The 9 crystals of space group R-3m that contain bromine in the table come with their volume per atom and density. These are PBE results from VASP 6.6.1.

| crystal | volume per atom (Å³) | density (g/cm³) |
|---|---|---|
| TaH3Br2 | 11.99 | 7.93 |
| Ta3Br2 | 22.18 | 10.52 |
| Hf4Br | 29.42 | 8.96 |
| HoAl3Br | 30.67 | 3.53 |
| SiBr7 | 32.04 | 3.81 |
| RbAgBr2 | 32.34 | 4.53 |
| RbBr3 | 36.82 | 3.67 |
| In2TeBr4 | 38.96 | 4.12 |
| RbBr2 | 44.18 | 3.07 |

A higher density mostly goes with a smaller volume per atom here. Compare In2TeBr4 (density 4.12 g/cm³, volume per atom 38.96 Å³) with HoAl3Br (density 3.53 g/cm³, volume per atom 30.67 Å³). Here the crystal with the higher density has the larger volume per atom.

HoAl3Br packs its atoms into less space than In2TeBr4 does. It is still the less dense of the two. The atoms of In2TeBr4 average 97 u, compared with 65 u for HoAl3Br. The heavier atoms are the whole reason In2TeBr4 is denser. The 3 crystals that contain rubidium have a mean density of 3.76 g/cm³. The others average 6.48 g/cm³.